Using SevenNet at the SevenNet-l3i5 level, we obtain the maximum zone-centre phonon frequency without LO shift and volume per atom for 7 crystals of space group C2 that contain oxygen. The table below summarizes them. The calculations do not produce the mean atomic mass. We obtain it from the formula.

| crystal | mean atomic mass (u) | max. phonon at Γ, no LO shift (cm⁻¹) | volume per atom (Å³) |
|---|---|---|---|
| K4IrRuO6 | 45.5 | 516.7 | 14.7 |
| TaNbAg2O6 | 58.6 | 729.8 | 16.9 |
| Zr3Hf3O2 | 105.1 | 329.5 | 17.9 |
| LiAl4Cu3O8 | 27.1 | 780.9 | 11.7 |
| Na4IrRuO6 | 40.1 | 515.0 | 11.7 |
| Li4IrRuO6 | 34.8 | 557.7 | 9.3 |
| Si3SnO8 | 27.6 | 1152.0 | 16.5 |

For the volume per atom, Zr3Hf3O2 marks the upper end of the table at 17.9 Å³, and Li4IrRuO6 marks the lower end at 9.3 Å³. As a rule, though not without exception, the crystals with the higher mean atomic mass also show the larger volume per atom.

One exception concerns Na4IrRuO6 and Si3SnO8: Na4IrRuO6 has the higher mean atomic mass, 40.1 u compared with 27.6 u, but its volume per atom, 11.7 Å³, is smaller than the 16.5 Å³ of Si3SnO8. In the series Li4IrRuO6 9.3 Å³, Na4IrRuO6 11.7 Å³, K4IrRuO6 14.7 Å³, one element descends its group and the volume per atom climbs with every substitution.

Whether every crystal considered here can be made lies beyond what such calculations show. A few exist only on paper.